Calculated maximum atomic spin moment, mean nearest-neighbour distance, density and band gap of crystals that contain oxygen

We calculated the maximum atomic spin moment, mean nearest-neighbour distance, density and band gap of 7 crystals that contain oxygen with PBE+D3(BJ), running VASP, and the values are set out in the table below.

| crystal | structure | max. spin moment of an atom (μB) | mean nearest-neighbour distance (Å) | density (g/cm³) | band gap (eV) |
|---|---|---|---|---|---|
| Cd3Cu5O8 | Imm2 | 0.3 | 1.9994 | 6.40 | 0.000 |
| CuSnO2 | Imma | 0.4 | 2.0286 | 5.35 | 0.000 |
| CuSn3O4 | Fmm2 | 0.5 | 2.0609 | 5.90 | 0.371 |
| CoNiO4 | R-3m | 0.7 | 1.8753 | 4.95 | 0.000 |
| MnO2 | Pnma | 2.8 | 1.8963 | 4.79 | 0.650 |
| NdIO | P4/nmm | 2.9 | 2.6817 | 6.54 | 0.000 |
| GdBrO | P4/nmm | 6.8 | 2.5714 | 7.00 | 2.858 |

Where the mean nearest-neighbour distance was larger, the density was mostly higher too. An exception was found in CuSnO2 and Cd3Cu5O8. Although the mean nearest-neighbour distance was larger for CuSnO2 (2.0286 Å) than for Cd3Cu5O8 (1.9994 Å), the density of CuSnO2 was lower: 5.35 g/cm³ against 6.40 g/cm³. The density ranged from 4.79 g/cm³ for MnO2 to 7.00 g/cm³ for GdBrO.